Crystals of four elements: elastic constant C13 and shear modulus

What follows is a table of 14 crystals of four elements, each given with its elastic constant C13 and shear modulus. None of these figures was measured: they come from calculations with PBEsol, carried out in the unnamed plane-wave code.

| crystal | C13 (GPa) | shear modulus (GPa) |
|---|---|---|
| Hf2CrCN2 (P3m1) | 146 | 171 |
| Ti3Ta3Al2C4 (P-3m1) | 120 | 139 |
| VMo4Si2Ge (I4/mcm) | 146 | 123 |
| Ba2GaSbO6 (P4/mmm) | 88 | 96 |
| TiAlCuRh (P4mm) | 148 | 70 |
| AlGa4InP6 (R3) | 38 | 46 |
| Al4GaAsP4 (R3m) | 44 | 46 |
| Al2GaSb2As (P3m1) | 30 | 33 |
| AlIn4As3P2 (I-4m2) | 49 | 31 |
| SrNiAgAs2 (I-4m2) | 65 | 30 |
| Li4InAg2Bi (R3m) | 22 | 19 |
| BaSrSbCl (P4/mmm) | 7 | 18 |
| HfZnCu2Se4 (I-4) | 63 | 16 |
| LiIn2AgTe4 (I-4) | 29 | 12 |

Crystals with a higher elastic constant C13 tend, on the whole, to have a higher shear modulus as well. The trend fails for HfZnCu2Se4 against Al2GaSb2As: HfZnCu2Se4 leads in elastic constant C13 (63 GPa against 30 GPa), but its shear modulus is lower (16 GPa against 33 GPa). A further departure from the trend concerns SrNiAgAs2 and AlGa4InP6. Although the elastic constant C13 of SrNiAgAs2 is higher, at 65 GPa compared with 38 GPa, its shear modulus is lower, with 30 GPa against 46 GPa for AlGa4InP6.